**Lattice parameter a and density of crystals of space group P1 that contain oxygen, calculated**

Calculated values of lattice parameter a and density follow for 14 crystals of space group P1 that contain oxygen. Method: PET-MAD-S 1.6. Program: UPET. The calculations do not give the mean atomic mass. The formula fixes it.

| crystal | a (Å) | mean atomic mass (u) | density (g/cm³) |
|---|---|---|---|
| Li4H4SeSO10 | 4.90 | 15.1 | 2.358 |
| BPO4 | 4.44 | 17.6 | 2.932 |
| TiO2 | 5.58 | 26.6 | 1.754 |
| ZrTi3O8 | 4.91 | 30.2 | 4.813 |
| HfTi7O16 | 5.17 | 32.1 | 4.836 |
| ScAlGa6O12 | 6.14 | 34.1 | 5.312 |
| SiGeSnO6 | 4.89 | 35.0 | 4.001 |
| SiGeSn2O8 | 5.20 | 38.8 | 3.595 |
| Zr2HfTiO8 | 5.09 | 44.7 | 6.515 |
| Zr2HfGeO8 | 5.04 | 46.8 | 6.916 |
| Zr3WO8 | 5.07 | 48.8 | 7.135 |
| ZrHf3O8 | 5.13 | 62.9 | 8.976 |
| Hf2NbWO8 | 5.02 | 63.5 | 9.544 |
| ZrW3O8 | 4.68 | 64.2 | 10.102 |

- ScAlGa6O12 has the largest lattice parameter a in the table, at 6.14 Å. BPO4 has the smallest, at 4.44 Å.
- In this table the lattice parameter a and the density show no clear relation.
- HfTi7O16 (5.17 Å) and ZrHf3O8 (5.13 Å) are close in lattice parameter a. Their density values, 4.836 g/cm³ and 8.976 g/cm³, are well apart.